This table contains calculated lattice parameter b, mean nearest-neighbour distance, minimum optical phonon frequency and transverse speed of sound for 10 crystals of space group Immm. Method: EAM. Code: LAMMPS 22 Jul 2025.

```
crystal   b (Å)  mean nearest-neighbour distance (Å)  min. optical phonon at Γ (cm⁻¹)  transverse speed of sound (km/s)
Ag2Mo      4.26                                 2.81                               86                              1.83
NiAg2      3.88                                 2.76                              106                              1.96
AlCu2Ag2   3.89                                 2.67                               55                              1.98
Fe2NiCu2   3.65                                 2.51                               72                              2.24
Ni2Pd      3.60                                 2.56                              138                              2.26
Ni5Pd2     3.56                                 2.52                               68                              2.38
Fe2Ni3     3.59                                 2.50                               65                              2.61
Co2NiCu2   3.58                                 2.50                              101                              2.75
ReW3       4.42                                 2.69                              117                              2.91
Fe3Co      4.03                                 2.46                              107                              3.04
```

A higher transverse speed of sound mostly goes with a smaller mean nearest-neighbour distance in these crystals. The trend does not hold for ReW3 relative to Fe2NiCu2: transverse speed of sound 2.91 km/s against 2.24 km/s, mean nearest-neighbour distance 2.69 Å against 2.51 Å. The crystal with the higher transverse speed of sound thus has the larger mean nearest-neighbour distance. Within the table, the 3 crystals that contain silver show a mean transverse speed of sound of 1.92 km/s, compared with 2.60 km/s for those that do not. The transverse speed of sound ranges from 1.83 km/s for Ag2Mo to 3.04 km/s for Fe3Co.